Using GPAW 26.7.0 and r2SCAN, we obtained the density, formation energy and volume per atom of 18 crystals that contain tin, listed in the table that follows. We include the mean atomic mass for reference. It is obtained from the formula, not computed.

```
crystal        structure  mean atomic mass (u)  density (g/cm³)  formation energy (eV/atom)  volume per atom (Å³)
SiSn           rock salt                    73              5.5                        0.43                  22.1
HfGe2Sn              R3m                   111              6.4                        0.21                  28.6
Si2GeSn               Cm                    62              4.3                        0.12                  24.1
AgAuSn8             C222                   125              8.2                        0.09                  25.6
InAg2Sn             Cmmm                   112              8.9                        0.09                  21.1
SiGe4Sn3            P3m1                    84              5.2                        0.08                  26.8
SiSn7                 Cm                   107              5.4                        0.08                  33.0
GeSn                Imm2                    96              5.5                        0.06                  28.7
Ge2SnTe3          P4/mmm                   108              6.3                       −0.06                  28.5
SnSe           CsCl type                    99              6.7                       −0.10                  24.6
CoPdSn2            P-3m1                   101              9.1                       −0.17                  18.4
SrCaNi8Sn4          I422                    77              7.7                       −0.30                  16.6
SnBN2Cl            I-4m2                    39              4.8                       −0.33                  13.4
ZnSnTeSe              Pm                    98              5.3                       −0.39                  30.3
CdCu2SnTeSe3        Amm2                    90              5.8                       −0.39                  26.0
LaSn3         Cu3Au type                   124              7.4                       −0.56                  27.6
HfPt2Sn          Heusler                   172             15.8                       −0.79                  18.1
K2SnBr6            Fm-3m                    75              3.7                       −1.48                  33.4
```

- Broadly, where the density is higher, the mean atomic mass is higher too.
- One exception is given by SrCaNi8Sn4 and SiSn7: the density is higher for SrCaNi8Sn4 (7.7 g/cm³) than for SiSn7 (5.4 g/cm³), while the mean atomic mass is lower for SrCaNi8Sn4 (77 u) than for SiSn7 (107 u).
- What makes SiSn7 less dense than SrCaNi8Sn4, even with its heavier atoms, is the space each atom takes up: 33.0 Å³, against 16.6 Å³.
- Of all the entries, HfPt2Sn reaches the highest density (15.8 g/cm³), while K2SnBr6 has the lowest density (3.7 g/cm³).

Not all of these crystals are necessarily accessible in practice, since calculations of this kind cannot show whether they can be made, and some exist only on paper.